For 9 crystals that contain indium we compute the volume per atom and density with PBEsol in CP2K 2026.2. The table gives the values. The mean atomic mass does not come from the calculations. It follows from the formula.

| crystal | volume per atom (Å³) | density (g/cm³) | mean atomic mass (u) |
|---|---|---|---|
| CaInGe (P-62m) | 24.63 | 5.1 | 75.8 |
| InB3O6 (C2) | 12.28 | 3.3 | 24.3 |
| In5AsP4 (R3m) | 26.35 | 4.9 | 77.3 |
| NbInS4 (Cmmm) | 22.10 | 4.2 | 56.0 |
| ZnIn2S4 (I-42m) | 23.59 | 4.3 | 60.5 |
| AlIn2Sb3 (Imm2) | 33.56 | 5.1 | 103.7 |
| AlInBi2 (P-4m2) | 36.12 | 6.4 | 139.9 |
| AlGaIn2N4 (P3m1) | 13.40 | 5.9 | 47.8 |
| Y2In8Co (P4/mmm) | 22.55 | 7.7 | 105.0 |

In most cases a higher mean atomic mass comes with a higher density. A comparison of In5AsP4 and AlGaIn2N4 runs against this tendency. In5AsP4 has the higher mean atomic mass of the two (77.3 u against 47.8 u), while its density (4.9 g/cm³) is lower than that of AlGaIn2N4 (5.9 g/cm³). We find In5AsP4 less dense than AlGaIn2N4 despite its heavier atoms. This follows from the volume per atom: 26.35 Å³ for In5AsP4 and 13.40 Å³ for AlGaIn2N4. Because density divides the mean atomic mass by this volume, the extra room decides the outcome. The mean atomic mass barely separates AlIn2Sb3 (103.7 u) from Y2In8Co (105.0 u), while the density does: 5.1 g/cm³ against 7.7 g/cm³.